The lattice parameter c and density of 13 crystals of the CdI2 type were computed with rev-vdW-DF2 in VASP 6.6.1. The table collects the results.

```
crystal  c (Å)  density (g/cm³)
CrBr2    6.076             4.66
GeI2     6.871             5.07
Nb2C     4.967             7.82
PbBr2    6.279             5.75
MnI2     6.775             5.20
MnCl2    5.773             3.12
MnBr2    6.216             4.50
SnCl2    5.695             3.54
GeS2     5.808             3.83
NiCl2    5.633             3.70
TaO2     4.728             9.35
PdS2     4.613             5.51
MgI2     6.851             4.50
```

At 6.871 Å, the lattice parameter c of GeI2 is the largest in the set. The lattice parameter c of PdS2 is the smallest, at 4.613 Å. In this set, the lattice parameter c does not follow the density in any clear way. The lattice parameter c increases steadily down the group (MnCl2 5.773 Å, MnBr2 6.216 Å, MnI2 6.775 Å).